Computed data for crystals of space group P-6m2 that contain sulfur: volume per atom, degree of spin polarisation near the Fermi level and maximum atomic spin moment

The table lists the calculated volume per atom, degree of spin polarisation near the Fermi level and maximum atomic spin moment of 9 crystals of space group P-6m2 that contain sulfur, obtained with rev-vdW-DF2 in VASP.

| crystal | volume per atom (Å³) | degree of spin polarisation (%) | max. spin moment of an atom (μB) |
|---|---|---|---|
| ReSnTe2S2 | 23.703 | 3.68 | 0.2 |
| VReTe2S2 | 21.319 | 18.36 | 0.8 |
| VWTe2S2 | 21.030 | 26.83 | 0.7 |
| NbFeTe2S2 | 20.930 | 10.33 | 1.6 |
| VSbS4 | 19.930 | 27.96 | 0.7 |
| TaFeS4 | 17.712 | 15.24 | 1.5 |
| VWS4 | 17.516 | 36.94 | 0.7 |
| Mn2SeSO | 14.794 | 40.75 | 3.7 |
| Fe2SeSO | 14.001 | 48.15 | 2.7 |

The volume per atom ranges from 14.001 Å³ for Fe2SeSO to 23.703 Å³ for ReSnTe2S2. Where the degree of spin polarisation near the Fermi level is higher, the volume per atom is mostly smaller. Compared with NbFeTe2S2, VReTe2S2 has the higher degree of spin polarisation near the Fermi level (18.36 % against 10.33 %), yet its volume per atom is larger, at 21.319 Å³ against 20.930 Å³. VWTe2S2 and TaFeS4 also run counter to the trend, with degree of spin polarisation near the Fermi level values of 26.83 % and 15.24 % but volume per atom values of 21.030 Å³ and 17.712 Å³, respectively, i.e., a higher degree of spin polarisation near the Fermi level but a larger volume per atom for VWTe2S2. For the 4 crystals that contain tellurium, the mean volume per atom is 21.745 Å³, compared with 16.791 Å³ for the rest.